**Table of calculated band gaps for crystals that contain aluminium**

For 8 crystals that contain aluminium, the band gaps were calculated with r2SCAN+rVV10 using VASP. The results are collected in the following table. The geometries were taken from an earlier relaxation carried out with PBEsol. Unlike the other columns, the mean atomic mass is derived from the formula alone and was not calculated.

```
crystal            band gap (eV)  mean atomic mass (u)
ScAlGaInO6 (R3)            3.749                    35
Sc2AlGa3PN5 (P3)           2.737                    36
InAlN2 (R-3m)              2.488                    42
AlGaInP3 (Imm2)            1.778                    51
TiTaNbAl9 (Cm)             0.000                    47
TiNbAl2Cu4 (Pmm2)          0.000                    56
Al4CoNiRh2 (I4mm)          0.000                    54
AlAs2P2N (P3m1)            0.000                    42
```

In general, the band gap is smaller where the mean atomic mass is higher, with some exceptions. The tendency does not hold for AlGaInP3 and AlAs2P2N: with 51 u the mean atomic mass of AlGaInP3 is higher than the 42 u of AlAs2P2N, while the band gap of AlGaInP3, 1.778 eV, is larger than that of AlAs2P2N, 0.000 eV. For the 3 crystals that contain gallium, the band gap averages 2.755 eV. The corresponding figure for the other crystals is 0.498 eV.